Using UPET with PET-OMat-S, we computed the mean nearest-neighbour distance and surface energy of 11 films that contain hafnium. The table gives the values.

| crystal | crystal structure | film | mean nearest-neighbour distance (Å) | surface energy (J/m²) |
|---|---|---|---|---|
| Hf2Al3(100) | Fdd2 | 4.7 Å | 2.82 | 1.681 |
| HfPd2(110) | I4/mmm | 12.1 Å | 2.75 | 1.438 |
| HfIrSi2(100) | Pmn2_1 | 8.1 Å | 2.52 | 1.407 |
| HfVSi4(010) | Amm2 | 5.4 Å | 2.49 | 1.792 |
| HfNiGe2(100) | Pmn2_1 | 7.8 Å | 2.48 | 1.186 |
| HfCo4Ge6(100) | I-42m | 9.2 Å | 2.35 | 1.580 |
| Hf2SiC(100) | Pmn2_1 | 8.0 Å | 2.26 | 2.120 |
| HfTaNbC3(010) | Imm2 | 9.0 Å | 2.19 | 1.309 |
| HfNbO4(101) | P4/mmm | 5.8 Å | 2.14 | 0.841 |
| HfVN2(001) | Pmmn | 15.3 Å | 2.13 | 1.750 |
| ZrHfVN3(11-20) | P3m1 | 7.9 Å | 2.06 | 2.228 |

In this table, the surface energy and the mean nearest-neighbour distance showed no clear relation to each other. The surface energy was highest for ZrHfVN3(11-20) (2.228 J/m²) and lowest for HfNbO4(101) (0.841 J/m²). For the 3 crystals that contain vanadium, the mean surface energy came to 1.923 J/m², compared with 1.445 J/m² for the others.